## Transverse speed of sound, Poisson's ratio, lattice parameter c and estimated Vickers hardness across crystals of space group Cm that contain phosphorus

Here are 9 crystals of space group Cm that contain phosphorus, each with its transverse speed of sound, Poisson's ratio, lattice parameter c and estimated Vickers hardness. The numbers come from calculations with r2SCAN, run in the unnamed code. These results say nothing about whether each crystal can be made. Some of them are purely theoretical.

```
crystal       transverse speed of sound (km/s)  Poisson's ratio  c (Å)  estimated Vickers hardness (GPa)
Al5Ga3As4P4                               3.59           0.2399  8.013                               7.0
In4SbAsP2                                 2.34           0.2857  7.492                               4.3
In6SbAs4P                                 2.26           0.2877  7.134                               4.2
Al4SbAsP2                                 3.66           0.2557  6.979                               6.6
AlInP2                                    3.38           0.2734  6.969                               6.4
Ga4SbAsP2                                 3.12           0.2310  6.950                               7.2
Al3In3SbAs4P                              2.73           0.2723  6.898                               5.2
Al6SbAs4P                                 3.42           0.2588  6.648                               6.4
B4SbAsP2                                  5.39           0.1398  5.864                              20.1
```

The Poisson's ratio is highest for In6SbAs4P (0.2877) and lowest for B4SbAsP2 (0.1398). As a rule, the estimated Vickers hardness is lower where the Poisson's ratio is higher. AlInP2 and Al3In3SbAs4P go against this tendency. AlInP2 has the higher Poisson's ratio, 0.2734 against 0.2723. Yet its estimated Vickers hardness is higher, 6.4 GPa against 5.2 GPa. Among the crystals, 4 contain indium. Their mean Poisson's ratio is 0.2798, compared with 0.2250 for the others.